### Summary of distance to the site's neighbours, maximum gap near the Fermi level and change in volume per atom across germanium-doped crystals

Below are distance to the site's neighbours, maximum gap near the Fermi level and change in volume per atom of 9 germanium-doped crystals. All values come from PBEsol calculations run in VASP.

```
crystal    crystal structure                                                                defect  mean distance to neighbours (Å)  max. gap near the Fermi level (eV)  change in volume (%)
Si3SnO8                   C2                                            Ge-doped, cell of 24 atoms                            1.737                                3.45                  -1.3
ScNbSi2O8              I-4m2                                            Ge-doped, cell of 36 atoms                            1.731                                2.96                   1.3
P3N5                    Imm2                                            Ge-doped, cell of 32 atoms                            1.796                                2.55                   1.6
Zn2SiO4                I-42d                                            Ge-doped, cell of 28 atoms                            1.765                                2.46                   1.5
ScAl2InO6              P-3m1                                            Ge-doped, cell of 30 atoms                            1.944                                2.28                   2.1
BaMg2Bi2               P-3m1                                            Ge-doped, cell of 30 atoms                            2.750                                0.61                  -1.5
Al2AsP                   R3m  Ge-doped, +4.5% biaxial strain in the (0001) plane, cell of 28 atoms                            2.533                                0.59                  -0.4
Al4SbP3                   Cm                                            Ge-doped, cell of 32 atoms                            2.444                                0.52                  -0.3
GaIn2P3                 P3m1  Ge-doped, +0.5% biaxial strain in the (0001) plane, cell of 24 atoms                            2.400                                0.48                  -0.9
```

Where the maximum gap near the Fermi level is larger, the distance to the site's neighbours is smaller in most cases. The comparison between Ge-doped BaMg2Bi2 and Ge-doped GaIn2P3 breaks the pattern. The maximum gap near the Fermi level is 0.61 eV for Ge-doped BaMg2Bi2 and 0.48 eV for Ge-doped GaIn2P3, but the distance to the site's neighbours of Ge-doped BaMg2Bi2, 2.750 Å, is larger than the 2.400 Å found for Ge-doped GaIn2P3. Of all entries, Ge-doped BaMg2Bi2 has the largest distance to the site's neighbours at 2.750 Å, while Ge-doped ScNbSi2O8 has the smallest at 1.731 Å.